**Values of volume per atom, Poisson's ratio, elastic constant C44 and elastic constant C12 for crystals of space group Fm-3m**

In the following table, 7 crystals of space group Fm-3m are compared by their volume per atom, Poisson's ratio, elastic constant C44 and elastic constant C12, as calculated with PBEsol in VASP.

| crystal | volume per atom (Å³) | Poisson's ratio | C44 (GPa) | C12 (GPa) |
|---|---|---|---|---|
| Cs2SnCl6 | 30.819 | 0.266 | 7 | 8.0 |
| Rb2PbCl6 | 29.427 | 0.286 | 8 | 10.0 |
| K2NiF6 | 14.560 | 0.280 | 13 | 16.0 |
| K2NaRhF6 | 14.532 | 0.284 | 16 | 19.7 |
| Sr6ZrO8 | 17.138 | 0.240 | 56 | 51.1 |
| LiPt7 | 14.533 | 0.335 | 118 | 210.3 |
| Rh7W | 13.709 | 0.258 | 216 | 219.4 |

Crystals with a larger volume per atom generally have a lower elastic constant C44. The tendency does not hold for Sr6ZrO8 and K2NiF6: Sr6ZrO8 has the larger volume per atom of the two, 17.138 Å³ against 14.560 Å³, but its elastic constant C44, 56 GPa, is higher than that of K2NiF6, 13 GPa. Of the crystals listed, Cs2SnCl6 has the largest volume per atom, at 30.819 Å³, and Rh7W has the smallest, at 13.709 Å³.